### Table of band gap and density for crystals of space group Pm-3n

For each of 6 crystals of space group Pm-3n, the band gap and density were calculated with PBEsol in the unnamed plane-wave code and entered in the table below.

```
crystal  band gap (eV)  density (g/cm³)
BN                4.39              2.9
AlN               2.54              2.7
GaN               1.56              5.0
As                0.00              6.6
Sb                0.00              7.6
V3Ge              0.00              7.2
```

Each step down the group gives a lower value of band gap: BN 4.39 eV, AlN 2.54 eV, GaN 1.56 eV. Sorting the table by band gap shows the density decreasing for the most part.

BN and AlN do not fit the pattern. With 4.39 eV, BN has a larger band gap than AlN with 2.54 eV, yet the density of BN (2.9 g/cm³) is higher than that of AlN (2.7 g/cm³). Dividing the table by whether the crystals contain nitrogen gives a mean band gap of 2.83 eV for the 3 that do and 0.00 eV for those that do not.